We report the calculated surface energy and mean nearest-neighbour distance of 11 films with (10-11) faces. All values come from MACE-MPA-0 runs in MACE.

```
crystal          crystal structure    film  surface energy (J/m²)  mean nearest-neighbour distance (Å)
AlGa8Ni6(10-11)                R-3  11.1 Å                  1.384                                 2.41
NiPd(10-11)                   R-3m   4.6 Å                  1.539                                 2.49
Rb2CO3(10-11)             P6_3/mcm   6.1 Å                  0.274                                 1.78
MgGeO3(10-11)                  R-3  12.3 Å                  1.520                                 1.88
Al3Cu2(10-11)                 R-3m   9.8 Å                  0.963                                 2.53
Y2TeO6(10-11)                  R-3   9.8 Å                  0.765                                 1.99
Cu4Pt(10-11)                  R-3m   4.5 Å                  1.556                                 2.49
ScB2(10-11)                 P6/mmm  10.7 Å                  2.376                                 2.01
In2Ag(10-11)                 P-3m1   5.4 Å                  0.463                                 2.86
FeNi2Pt2(10-11)               R-3m   6.9 Å                  2.102                                 2.49
GeO2(10-11)                 P3_121  10.3 Å                  1.183                                 1.73
```

At the extremes of mean nearest-neighbour distance lie In2Ag(10-11), with 2.86 Å, and GeO2(10-11), with 1.73 Å. The mean nearest-neighbour distance and the surface energy show no clear relation in this table. The mean nearest-neighbour distance of Y2TeO6(10-11), 1.99 Å, is close to that of ScB2(10-11), 2.01 Å. Their surface energies, 0.765 J/m² and 2.376 J/m², are not.